## Calculated values: surface energy and band gap of films that contain tin

Listed here are the surface energy and band gap of 15 films that contain tin. Each value was computed with PBE in Quantum ESPRESSO 7.5.

| crystal | crystal structure | film | surface energy (J/m²) | band gap (eV) |
|---|---|---|---|---|
| Sn4P3(10-11) | R-3m | 10.4 Å | 0.5 | 0.00 |
| BaSn(100) | Cmcm | 10.7 Å | 0.7 | 0.00 |
| SiSn(100) | I-4m2 | 8.0 Å | 0.6 | 0.00 |
| Ag3Sn(001) | Pmmn | 10.5 Å | 0.6 | 0.00 |
| MgCuSn(110) | half-Heusler | 11.0 Å | 0.8 | 0.00 |
| Sn2Pb3S5(010) | C2/m | 6.3 Å | 0.5 | 0.00 |
| NiCu2Sn(001) | Cmcm | 8.7 Å | 1.0 | 0.00 |
| Sn3PbO8(010) | Cmmm | 3.5 Å | 1.2 | 0.00 |
| TiSnSe4(110) | Imma | 8.0 Å | 0.2 | 0.25 |
| HgSnPN(11-20) | P3m1 | 7.9 Å | 0.4 | 0.64 |
| TiSnS4(110) | Imma | 10.2 Å | 0.2 | 0.85 |
| SnPbSeS(11-20) | R3m | 12.8 Å | 0.2 | 0.93 |
| GeSnSe2(110) | Cmc2_1 | 12.5 Å | 0.2 | 0.94 |
| Sn4PbTe2S3(11-20) | R3m | 8.6 Å | 0.2 | 0.96 |
| Sn2Pb3SeS4(11-20) | R3m | 4.2 Å | 0.1 | 1.46 |

A larger band gap goes with a lower surface energy in most cases here. One exception is HgSnPN(11-20) against TiSnSe4(110). HgSnPN(11-20) has the larger band gap (0.64 eV against 0.25 eV), but its surface energy is higher: 0.4 J/m² against 0.2 J/m². At 1.2 J/m², the surface energy of Sn3PbO8(010) is the highest here. The surface energy of Sn2Pb3SeS4(11-20), 0.1 J/m², is the lowest.